## Calculated electron affinity and minimum direct gap of films that contain boron

We consider 9 films that contain boron. Their electron affinity and minimum direct gap, given in the table, are results of PBEsol calculations carried out in Quantum ESPRESSO 7.5.

```
crystal             crystal structure                    film  electron affinity (eV)  minimum direct gap (eV)
Ba2CaB2O6(100)                   C2/m                   4.2 Å                    1.41                      2.3
Al5Ga3B2N10(11-20)                  –   8 Å, B at the surface                    3.13                      2.2
AlBN2(010)                         Cm                   5.3 Å                    3.16                      2.0
CuBS2(110)                      I-42d                   3.5 Å                    3.77                      2.1
B10Sb2P3N5(11-20)                   –  7 Å, Sb at the surface                    4.11                      0.7
Al2BAs3(010)                     Imm2                  22.8 Å                    4.11                      0.7
ScBS3(100)                      I-4m2                   3.4 Å                    4.54                      1.1
GaB2N3(100)                      Imm2                   4.1 Å                    4.72                      1.1
Al2BP3(100)                     I-4m2                   7.2 Å                    4.94                      0.9
```

In most cases, the crystals whose electron affinity is larger are those whose minimum direct gap is smaller. Consider, as a counterexample, GaB2N3(100) and B10Sb2P3N5(11-20). The electron affinity is 4.72 eV for GaB2N3(100) and 4.11 eV for B10Sb2P3N5(11-20), whereas the minimum direct gap is 1.1 eV and 0.7 eV, so the minimum direct gap of GaB2N3(100) is larger despite its larger electron affinity.